# Calculated density of states near the Fermi level, surface energy and mean nearest-neighbour distance of films with (001) faces

For each of 10 films with (001) faces, we calculated the density of states near the Fermi level, surface energy and mean nearest-neighbour distance with PBEsol, using VASP, and the results are collected in the table below.

| crystal | crystal structure | film | DOS within 0.2 eV of the Fermi level (states/eV per atom) | surface energy (J/m²) | mean nearest-neighbour distance (Å) |
|---|---|---|---|---|---|
| VO2(001) | P4_2/mnm | 7.0 Å | 0.5 | 1.44 | 1.8216 |
| MnS2(001) | Pa-3 | 10.9 Å | 0.8 | 1.21 | 2.2242 |
| CoNiSi2(001) | P2_1 | 13.3 Å | 0.5 | 1.53 | 2.2979 |
| Fe(001) | fcc | 6.8 Å | 1.0 | 3.07 | 2.4070 |
| TiNbSi4(001) | C2/m | 7.2 Å | 0.5 | 1.81 | 2.4605 |
| AlNiRu(001) | Cmcm | 9.4 Å | 1.1 | 2.32 | 2.5032 |
| Cu5Pt(001) | P2/m | 6.2 Å | 0.4 | 1.77 | 2.5282 |
| TiMo2(001) | Fmmm | 6.6 Å | 1.2 | 2.98 | 2.6492 |
| LaS(001) | rock salt | 17.4 Å | 0.5 | 0.68 | 2.8458 |
| LaBi(001) | rock salt | 16.4 Å | 0.1 | 0.54 | 3.2409 |

TiMo2(001) stands out with the highest density of states near the Fermi level in the table (1.2 states/eV per atom), while the lowest density of states near the Fermi level belongs to LaBi(001) (0.1 states/eV per atom). A higher surface energy and a higher density of states near the Fermi level tend to go together in these crystals, even if not every crystal fits the pattern. Look at Cu5Pt(001) and MnS2(001) to see that the rule is not strict: Cu5Pt(001) has a higher surface energy (1.77 J/m² against 1.21 J/m²), but a lower density of states near the Fermi level (0.4 states/eV per atom against 0.8 states/eV per atom).